### Computed formation energies of crystals that contain calcium

Calculations with SevenNet-0+D3(BJ) in SevenNet gave the formation energies of 12 crystals that contain calcium, which are listed in the table. The mean atomic mass in the table was not a result of the calculations but followed from the formula.

```
crystal        structure  mean atomic mass (u)  formation energy (eV/atom)
Ca12Bi2Sb3PO3       Fmm2                 63.96                       −1.69
Ca2ScNbO6         P4/mmm                 31.40                       −3.05
Sr2CaTeO6           C2/m                 43.89                       −2.54
SrCaZr2O6           Amm2                 40.61                       −3.26
CaZnCl4             P2/m                 41.21                       −1.91
Ca2HfSnO6         P4/mmm                 47.34                       −2.81
SrCa2Ga3Ge3H3         R3                 49.82                       −0.52
Sr2CaGa3Ge3H3         R3                 53.78                       −0.53
Ca4SiGe           P4/mmm                 43.50                       −0.55
CaMgCd2Cl8        P2_1/m                 47.73                       −1.78
BaSrCa2Ti4O12     I4/mmm                 34.43                       −3.23
SrCaTi2O6          Fm-3m                 31.94                       −3.24
```

In most pairs of crystals, the one with the higher formation energy also had the higher mean atomic mass. Not every pair followed it. Ca2ScNbO6 had a higher formation energy than SrCaZr2O6 (−3.05 eV/atom against −3.26 eV/atom), but a mean atomic mass of 31.40 u, which was lower than the 40.61 u of SrCaZr2O6. Likewise, CaZnCl4 had a higher formation energy than Ca2HfSnO6, −1.91 eV/atom compared with −2.81 eV/atom. Its mean atomic mass, at 41.21 u, was nevertheless lower than the 47.34 u recorded for Ca2HfSnO6. Of the crystals in the table, 3 contain germanium. Their mean formation energy was −0.53 eV/atom, against −2.61 eV/atom for the others. SrCa2Ga3Ge3H3 came out with the highest formation energy (−0.52 eV/atom), while SrCaZr2O6 had the lowest (−3.26 eV/atom).